# The density of states near the Fermi level, defect formation energy and outward shift of the neighbours of tin vacancies

This section records the density of states near the Fermi level, defect formation energy and outward shift of the neighbours calculated for 9 tin vacancies. All values came from PBE calculations carried out in the unnamed plane-wave code.

```
crystal,crystal structure,defect,DOS within 0.4 eV of the Fermi level (states/eV per atom),defect formation energy (eV),mean outward shift of neighbours (Å)
Si2GeSn,R3m,"Sn vacancy, cell of 51 atoms",0.2,1.294,-0.54
Ge7Sn,Amm2,"Sn vacancy, cell of 31 atoms",0.2,1.948,-0.41
Si4Ge3Sn,P3m1,"Sn vacancy, cell of 31 atoms",0.2,1.334,-0.46
Si2Ge5Sn,P3m1,"Sn vacancy, cell of 31 atoms",0.2,1.560,-0.52
Si5Ge3Sn6,Cm,"Sn vacancy (site 6 of 6), cell of 27 atoms",0.3,0.946,-0.68
Mg2Sn2As3,R3m,"Sn vacancy (3-fold site), cell of 27 atoms",0.3,0.827,-0.22
NiCu5Sn2,Pmm2,"Sn vacancy (site 1 of 2), cell of 31 atoms",0.4,1.705,-0.08
AuPdSn8,C222,"Sn vacancy (site 1 of 2), cell of 29 atoms",0.4,0.692,0.10
Ni3Cu2AgSn2,Cmmm,"Sn vacancy (site 1 of 2), cell of 31 atoms",0.6,1.790,-0.10
```

The values did not reveal any clear connection between the defect formation energy and the density of states near the Fermi level. The defect formation energy ranged from 0.692 eV for the Sn vacancy in AuPdSn8 to 1.948 eV for the Sn vacancy in Ge7Sn.

Only neutral defects were considered, and the reference for exchanged atoms was the pure elements.